Table of ionisation energy and surface energy for films with (110) faces

This entry records ionisation energy and surface energy of 9 films with (110) faces. The values were calculated with PBE, using CP2K.

| crystal | crystal structure | film | ionisation energy (eV) | surface energy (J/m²) |
|---|---|---|---|---|
| BP(110) | zinc blende | 9.5 Å | 5.62 | 1.980 |
| NbN(110) | I4_1md | 5.1 Å | 2.91 | 2.654 |
| GaCuSe2(110) | I-42d | 6.0 Å | 5.35 | 0.301 |
| In2Ge2O7(110) | C2/m | 10.6 Å | 7.36 | 0.741 |
| KAg3Se2(110) | C2/m | 8.5 Å | 5.03 | 0.174 |
| KCl(110) | CsCl type | 16.3 Å | 5.55 | 0.192 |
| TaBiO4(110) | I4_1/amd | 5.3 Å | 7.53 | 0.528 |
| SnSiO4(110) | I4_1/amd | 4.6 Å | 7.83 | 0.935 |
| BaS(110) | rock salt | 6.7 Å | 3.29 | 0.753 |

The surface energy ranged from 0.174 J/m² for KAg3Se2(110) to 2.654 J/m² for NbN(110). Sorting by ionisation energy gave no clear order in surface energy. With an ionisation energy of 5.62 eV, BP(110) was close to KCl(110) at 5.55 eV. In surface energy, however, the two stood apart, at 1.980 J/m² and 0.192 J/m².